Calculations with revPBE in ABINIT supplied the band gaps shown here for 6 crystals that contain bromine. Prior to these calculations, PBE was used to relax the structures. The mean atomic mass needs no calculation beyond the formula itself.

<table>
<tr><th>crystal</th><th>mean atomic mass (u)</th><th>band gap (eV)</th></tr>
<tr><td>RbSnBr3 (cubic perovskite)</td><td>89</td><td>0.669</td></tr>
<tr><td>Cs2RbSn3Br9 (P-3m1)</td><td>95</td><td>0.708</td></tr>
<tr><td>CsSnBr3 (cubic perovskite)</td><td>98</td><td>0.726</td></tr>
<tr><td>Cs4PbBr6 (R-3c)</td><td>111</td><td>4.023</td></tr>
<tr><td>Cs8BaPbBr12 (R-3)</td><td>108</td><td>4.119</td></tr>
<tr><td>Cs4BaBr6 (R-3c)</td><td>104</td><td>4.545</td></tr>
</table>

- At 4.545 eV, the band gap of Cs4BaBr6 is the largest listed. RbSnBr3 sits at the other end with 0.669 eV.
- Sorting by band gap shows a tendency: the larger the band gap, the higher the mean atomic mass, with some departures.
- Cs4BaBr6 and Cs4PbBr6 run against this tendency: Cs4BaBr6 has the larger band gap of the two (4.545 eV against 4.023 eV), yet its mean atomic mass is lower (104 u against 111 u).